A look at the maximum atomic spin moment and density of states near the Fermi level of point defects in crystals that contain copper

What follows is a table of maximum atomic spin moment and density of states near the Fermi level for 8 point defects in crystals that contain copper, all of it calculated with r2SCAN in the unnamed plane-wave code. The atomic positions and cells had been relaxed with PBE before I ran these calculations.

```
crystal      crystal structure                               defect  max. spin moment of an atom (μB)  DOS within 0.4 eV of the Fermi level (states/eV per atom)
MnCuAs                    Pnma  Cu-on-As antisite, cell of 24 atoms                              4.07                                                       0.40
Fe2Ni2CuAu                  Pm                               25% Zn                              3.01                                                       0.74
Cd2Co3Cu3N2              P-4m2                             16.7% Mn                              2.85                                                       0.40
Co2Cu                   I4/mmm  Cu-on-Co antisite, cell of 27 atoms                              1.91                                                       0.74
Al7Co4Cu3                 P3m1                             11.1% Cd                              1.84                                                       0.43
GaInCuO4                   R3m         In vacancy, cell of 27 atoms                              0.73                                                       0.31
Cu4SiGeO8                  I-4                              12.5% N                              0.59                                                       0.25
Al3In2CuO8                  Cm           Hg-doped, cell of 28 atoms                              0.40                                                       0.10
```

The Cu-on-As antisite in MnCuAs has the largest maximum atomic spin moment here (4.07 μB), while Hg-doped Al3In2CuO8 sits at the other end with 0.40 μB. The density of states near the Fermi level and the maximum atomic spin moment largely move in step: the higher the one, the larger the other, as a rule.

The tendency does not hold for the Cu-on-Co antisite in Co2Cu compared with the Cu-on-As antisite in MnCuAs. Although the density of states near the Fermi level of the Cu-on-Co antisite in Co2Cu is higher (0.74 states/eV per atom against 0.40 states/eV per atom), its maximum atomic spin moment, 1.91 μB, is smaller than the 4.07 μB of the Cu-on-As antisite in MnCuAs. The 3 crystals that contain oxygen have a mean maximum atomic spin moment of 0.57 μB, the others one of 2.74 μB.